### The volume per atom, formation energy and density of states near the Fermi level of crystals that contain tantalum

The table below gives the volume per atom, formation energy and density of states near the Fermi level of 9 crystals that contain tantalum. All values come from PBEsol calculations carried out in GPAW 26.7.0.

<table>
<tr><th>crystal</th><th>volume per atom (Å³)</th><th>formation energy (eV/atom)</th><th>DOS within 0.2 eV of the Fermi level (states/eV per atom)</th></tr>
<tr><td>TaNb3Bi2As2 (Cm)</td><td>19.64</td><td>−0.216</td><td>0.29</td></tr>
<tr><td>TaMoCN (R3m)</td><td>10.62</td><td>−0.550</td><td>0.35</td></tr>
<tr><td>Ta3SiGe5 (C2)</td><td>15.60</td><td>−0.361</td><td>0.37</td></tr>
<tr><td>TaNb3Se6 (Pm)</td><td>19.41</td><td>−0.896</td><td>0.42</td></tr>
<tr><td>ZrTa2Ge3 (P-3m1)</td><td>18.30</td><td>−0.245</td><td>0.54</td></tr>
<tr><td>TaAl (C2/m)</td><td>16.64</td><td>−0.111</td><td>0.55</td></tr>
<tr><td>Ta3Co2Mo (Fmm2)</td><td>14.74</td><td>−0.217</td><td>0.89</td></tr>
<tr><td>TaMo (R-3m)</td><td>16.86</td><td>0.247</td><td>0.92</td></tr>
<tr><td>Ta3Cu (Cu3Au type)</td><td>16.29</td><td>0.159</td><td>1.16</td></tr>
</table>

The volume per atom spans a range from 10.62 Å³ for TaMoCN to 19.64 Å³ for TaNb3Bi2As2. The data reveal no systematic link between the volume per atom and the density of states near the Fermi level. If we separate the 3 crystals that contain molybdenum from the rest, their mean volume per atom is 14.07 Å³, against 17.65 Å³ for the remainder.